Calculated electron affinity and minimum direct gap of sheets that contain chlorine

Calculations with GPAW 26.7.0 at the r2SCAN+D3(BJ) level furnish the electron affinity and minimum direct gap of the 7 sheets that contain chlorine collected in the following table. Before these calculations, the structures were relaxed using PBE+D3(BJ).

```
crystal,form,electron affinity (eV),minimum direct gap (eV)
Al2PCl,2 layers,5.4,2.13
CdCl2,5 layers,4.2,4.22
ZnCdCl4,3 layers,3.7,4.49
ZnCl2,2 layers,3.4,4.69
MgZnCl4,2 layers,3.1,5.26
Mg2ZnCl6,single layer,2.7,5.86
CaCl2,"parallel, Cl over Cl",2.3,6.49
```

The minimum direct gap is largest for CaCl2, with 6.49 eV, and smallest for Al2PCl, with 2.13 eV. Ordered by minimum direct gap, the crystals stand in exactly the reverse sequence of that by electron affinity.